Table of maximum shift of a host atom and defect formation energy for point defects in crystals that contain titanium

The following maximum shift of a host atom and defect formation energy of 10 point defects in crystals that contain titanium were calculated with SevenNet 0.13.0 at the SevenNet-0 level.

| crystal | crystal structure | defect | max. shift of a host atom (Å) | defect formation energy (eV) |
|---|---|---|---|---|
| TiGa3 | Cu3Au type | Ti vacancy, cell of 31 atoms | 0.04 | −0.103 |
| Hf3TiN4 | Pmm2 | N vacancy (next to 5 Hf and 1 Ti), cell of 31 atoms | 0.05 | 3.518 |
| TiWC2 | R-3m | Ti vacancy, cell of 27 atoms | 0.07 | 5.442 |
| ZrTi3Si4 | Pm | Ti-on-Zr antisite, cell of 32 atoms | 0.09 | 0.237 |
| Hf3TiC3N | R3m | C vacancy (site 2 of 3), cell of 31 atoms | 0.13 | 1.385 |
| HfTi2 | P-3m1 | Ti vacancy (next to 12 Ti), cell of 23 atoms | 0.17 | 1.640 |
| Ba2YTi3O8 | P4/mmm | O vacancy (site 3 of 3), cell of 27 atoms | 0.25 | 5.321 |
| TiAl4Ni | Amm2 | C interstitial, cell of 37 atoms | 0.26 | 0.288 |
| Ti3NbO8 | Cmmm | H interstitial, cell of 25 atoms | 0.26 | 0.390 |
| ZrTiN2 | R-3m | B interstitial, cell of 29 atoms | 0.49 | 2.414 |

Among these crystals, the largest maximum shift of a host atom belongs to the B interstitial in ZrTiN2 and the smallest maximum shift of a host atom to the Ti vacancy in TiGa3. Knowing the defect formation energy of a crystal here says little about its maximum shift of a host atom.

The energies refer to neutral defects and to atoms taken from or returned to the pure elements.